Zinc vacancies: outward shift of the neighbours and defect formation energy

The values in the table are computed ones: the outward shift of the neighbours and defect formation energy of 11 zinc vacancies, from MACE-MPA-0+D3(BJ) runs in MACE 0.3.16.

| crystal | crystal structure | defect | mean outward shift of neighbours (Å) | defect formation energy (eV) |
|---|---|---|---|---|
| Zn5Te3S2 | R3m | Zn vacancy (site 2 of 5), cell of 29 atoms | -0.26 | 1.550 |
| MgZn3O4 | P3m1 | Zn vacancy (site 3 of 3), cell of 31 atoms | 0.12 | 4.804 |
| Zn4Si3GeN8 | P1 | Zn vacancy (site 1 of 4), cell of 31 atoms | 0.09 | 3.780 |
| ZnCd3Te2Se2 | Cmm2 | Zn vacancy, cell of 31 atoms | -0.16 | 1.534 |
| Mg2ZnCdO4 | Cm | Zn vacancy (site 1 of 2), cell of 31 atoms | 0.18 | 5.111 |
| Mg2ZnCdTe4 | P1 | Zn vacancy (site 1 of 2), cell of 31 atoms | -0.13 | 1.777 |
| MgZnSe2 | R-3m | Zn vacancy, cell of 27 atoms | 0.09 | 1.995 |
| Zn2SiO4 | I-42d | Zn vacancy, cell of 27 atoms | 0.05 | 5.890 |
| MgZnCdO3 | P3m1 | Zn vacancy, cell of 23 atoms | 0.12 | 4.395 |
| Zn2SeS | P-4m2 | Zn vacancy, cell of 31 atoms | -0.15 | 2.833 |
| Zn3CdSe2S2 | P3m1 | Zn vacancy (next to 4 Se), cell of 31 atoms | -0.16 | 2.720 |

The outward shift of the neighbours spans the range from -0.26 Å for the Zn vacancy in Zn5Te3S2 to 0.18 Å for the Zn vacancy in Mg2ZnCdO4. The defect formation energy and the outward shift of the neighbours broadly move together here. Where the defect formation energy is higher, the outward shift of the neighbours is mostly larger too. An example that breaks the trend is the Zn vacancy in Zn2SiO4, which has a higher defect formation energy than the Zn vacancy in MgZnCdO3 (5.890 eV and 4.395 eV) but an outward shift of the neighbours that is smaller (0.05 Å and 0.12 Å). Averaged over the 3 crystals that contain sulfur, the outward shift of the neighbours is -0.19 Å. For the remaining crystals the average is 0.04 Å. Each defect is neutral, and its energy is counted for atoms exchanged with the pure elements.